Listed below are 9 films that contain aluminium together with their electron affinity, ionisation energy and minimum direct gap. Each value is the result of a PBEsol calculation performed in GPAW.

| crystal | crystal structure | film | electron affinity (eV) | ionisation energy (eV) | minimum direct gap (eV) |
|---|---|---|---|---|---|
| AlGa5P6(010) | Cm | 5.8 Å | 5.157 | 5.49 | 0.40 |
| AlCuTe2(11-20) | P3m1 | 6.4 Å | 4.925 | 5.16 | 0.37 |
| Al2GaAs3(11-20) | P3m1 | 10.0 Å | 4.549 | 5.22 | 1.00 |
| Al5As4P(010) | Cm | 8.0 Å | 4.381 | 5.47 | 1.34 |
| AlIn3N4(11-20) | P3m1 | 3.4 Å | 4.252 | 5.60 | 1.46 |
| AlAgO2(11-20) | R-3m | 5.8 Å | 3.753 | 5.25 | 1.50 |
| AlB2N3(100) | I-4m2 | 5.4 Å | 3.703 | 5.63 | 2.87 |
| Y2AlInN4(11-20) | P3m1 | 3.6 Å | 2.300 | 3.78 | 1.48 |
| ScAlO3(100) | C2/m | 12.3 Å | 2.291 | 6.50 | 4.43 |

There is a general tendency for the electron affinity to be smaller in crystals with a larger minimum direct gap. One departure from the trend concerns AlGa5P6(010) and AlCuTe2(11-20). With a minimum direct gap of 0.40 eV, AlGa5P6(010) lies above AlCuTe2(11-20) at 0.37 eV, but its electron affinity, 5.157 eV, is larger than that of AlCuTe2(11-20), 4.925 eV.